### Calculated minimum optical phonon frequencies of crystals that contain gold

We report the minimum optical phonon frequencies of 12 crystals that contain gold, calculated at the PBE level with Quantum ESPRESSO 7.5. The mean atomic mass requires no calculation, as it is fixed by the chemical formula.

```
crystal,structure,min. optical phonon at Γ (cm⁻¹),mean atomic mass (u)
AlAuO2,P6_3/mmc,56.5,63.99
Na2AuP,Cmcm,35.4,68.48
NaAuCl2,P4/mmm,43.4,72.72
AlAuSe2,P6_3/mmc,18.5,95.47
Cs2Au2Br3Cl3,Fmm2,12.9,100.58
ZrCu2Au,Heusler,122.6,103.82
Co2Au,I4/mmm,100.5,104.95
Ga2Au,antifluorite,132.1,112.14
AgAuSn,I4/mmm,35.8,141.18
Sr2AgAuBi2,P-6m2,-27.0,149.67
ZnAu3,Cu3Au type,60.5,164.07
Au2Bi,cubic Laves,15.8,200.97
```

The minimum optical phonon frequency is highest for Ga2Au, at 132.1 cm⁻¹, and lowest for Sr2AgAuBi2, at −27.0 cm⁻¹. Comparison of the mean atomic mass with the minimum optical phonon frequency reveals no consistent trend across these crystals.

Imaginary phonon frequencies appear in the table as negative values. Their occurrence demonstrates that the structure is not stable in the form considered.